# Band gaps in a set of crystals that contain silicon

I calculated the band gaps of 11 crystals that contain silicon with r2SCAN+D3(BJ) in VASP and list the results in the table below. For the crystal structures, I relied on a prior relaxation performed with PBE. The mean atomic mass in the table is not a result of the calculations but follows directly from each formula. Calculations of this type leave open whether each crystal can be made. Several of them are known only on paper.

```
crystal	band gap (eV)	mean atomic mass (u)
BaIn4Si3 (P4/mmm)	0.00	85
SrAg2Si2 (I4/mmm)	0.00	72
Cd2SiSnO6 (R3)	1.21	47
In2CdSiO6 (P-6m2)	0.00	47
SnSiO4 (I-4)	3.78	35
SiGe2SnO8 (P2/m)	2.07	35
Si3Ge3N8 (Imm2)	2.57	30
SiGeO4 (P2_1)	4.61	27
Mg2SiGeO6 (R3)	5.13	25
SiC (P6_3mc)	2.40	20
SiO2 (rutile)	5.96	20
```

The 7 crystals that contain oxygen have a mean band gap of 3.25 eV, against 1.24 eV for the rest. Across the table, the band gap and the mean atomic mass broadly move in opposite directions. An exception: SiGeO4 has a larger band gap than SiC (4.61 eV against 2.40 eV), yet its mean atomic mass of 27 u is higher than the 20 u of SiC.